The table lists the effective hole masses of 8 crystals of space group Cm, calculated with PBE in GPAW 26.7.0. Before these calculations, all structures had been relaxed with PBEsol. Of the quantities shown, the mean atomic mass is the one set by the formula alone.

```
crystal        hole mass (mₑ)  mean atomic mass (u)
Al3GaO6                   3.5                 24.67
Y3ScGaInN6                0.6                 48.35
Al5Sb2As2P                0.3                 55.92
Al5As4P                   0.3                 46.56
YAlGaInN4                 1.7                 44.56
MnZnCd2Te4                0.2                106.94
Al2In3SbP4                0.3                 64.41
Zn4Be2Te2Se3S             0.3                 66.98
```

In most pairs, the crystal with the larger effective hole mass has the lower mean atomic mass. Y3ScGaInN6 and Al5As4P run against this tendency: Y3ScGaInN6 has the larger effective hole mass (0.6 mₑ against 0.3 mₑ), yet its mean atomic mass is higher, 48.35 u against 46.56 u.